Films with (010) faces compared by minimum direct gap and electron affinity

Collected here are 8 films with (010) faces together with their minimum direct gap and electron affinity, as calculated in CP2K with revPBE+D3(BJ). Before these calculations, the structures were relaxed with PBEsol, which is not the method used for the values themselves.

| crystal | crystal structure | film | minimum direct gap (eV) | electron affinity (eV) |
|---|---|---|---|---|
| MgZnO2(010) | Pmc2_1 | 16.8 Å | 1.7 | 3.3 |
| GaAlP2(010) | Pmc2_1 | 20.0 Å | 1.7 | 3.7 |
| AlIn4Sb2P3(010) | Cm | 8.5 Å | 1.2 | 3.7 |
| Ga3InAs2P2(010) | Cm | 8.0 Å | 1.6 | 3.8 |
| AlGaBP3(010) | Imm2 | 3.6 Å | 1.5 | 3.9 |
| RbBSe3(010) | P2_1/c | 6.1 Å | 2.0 | 1.8 |
| SiGeSn(010) | Cm | 6.2 Å, H-capped | 1.6 | 3.2 |
| Ga2Se3(010) | – | 12 Å, Se at the surface | 1.4 | 3.9 |

The largest minimum direct gap belongs to RbBSe3(010) (2.0 eV) and the smallest to AlIn4Sb2P3(010) (1.2 eV). On the whole, the minimum direct gap is smaller where the electron affinity is larger, although the rule is not strict. GaAlP2(010) and SiGeSn(010) provide a counterexample. The electron affinity of GaAlP2(010) is larger (3.7 eV against 3.2 eV), but the minimum direct gap of GaAlP2(010) is larger (1.7 eV against 1.6 eV).